**Calculated band gaps of crystals that contain scandium**

This table contains calculated band gaps for 12 crystals that contain scandium. Method: BLYP. Program: VASP 6.6.1. Structures: relaxed with r2SCAN prior to the calculations reported here. The mean atomic mass is not a calculated result. It follows from the chemical formula.

```
crystal    structure  mean atomic mass (u)  band gap (eV)
Sc2HfGeO7         Cm                 41.18          4.418
LaScAl2O6        R32                 33.38          3.705
LaScAl2O6      I-42m                 33.38          3.083
ScAlN2        Pna2_1                 24.99          3.026
ScNbPb2O6       Amm2                 64.83          2.866
Sc3In2N5        Immm                 43.45          1.066
ScAlN2            Cm                 24.99          0.920
ScAlN2          R-3m                 24.99          0.886
ScAlN2          C2/m                 24.99          0.671
YSc2N3          Cmcm                 36.81          0.147
Y4ScAs5         I4/m                 77.52          0.000
MgSc2N      P6_3/mmc                 32.06          0.000
```

Mean band gap: 3.518 eV for the 4 crystals that contain oxygen, 0.840 eV for the rest. A relation between band gap and mean atomic mass cannot be made out from these values.